**A table of crystals of space group R-3m that contain nitrogen with their Fermi velocity and density of states near the Fermi level**

The values in the table were not taken from experiment but calculated with PBEsol in GPAW: they gave the Fermi velocity and density of states near the Fermi level of 6 crystals of space group R-3m that contain nitrogen. The calculations started from structures that had been relaxed with LDA. We obtained the mean atomic mass from the formula of each crystal, not from the calculations.

```
crystal  mean Fermi velocity (×10⁵ m/s)  DOS within 0.2 eV of the Fermi level (states/eV per atom)  mean atomic mass (u)
Mo2N                              4.150                                                        0.6                 68.64
W2N                               4.104                                                        0.5                127.23
NbCrN2                            5.164                                                        0.5                 43.23
NbRuN2                            5.695                                                        0.4                 55.50
Ti2CN                             6.244                                                        0.3                 30.44
Si2CN                            11.058                                                        0.2                 20.55
```

In this set, the Fermi velocity ranged from 4.104 ×10⁵ m/s for W2N to 11.058 ×10⁵ m/s for Si2CN. Crystals with a higher Fermi velocity mostly had a lower mean atomic mass, though the tendency was not strict.

One exception was NbRuN2. Its Fermi velocity of 5.695 ×10⁵ m/s was higher than the 5.164 ×10⁵ m/s of NbCrN2, but its mean atomic mass of 55.50 u was higher than the 43.23 u of NbCrN2. The crystals Mo2N and W2N had nearly the same Fermi velocity, 4.150 ×10⁵ m/s and 4.104 ×10⁵ m/s, but clearly different mean atomic masses, 68.64 u and 127.23 u.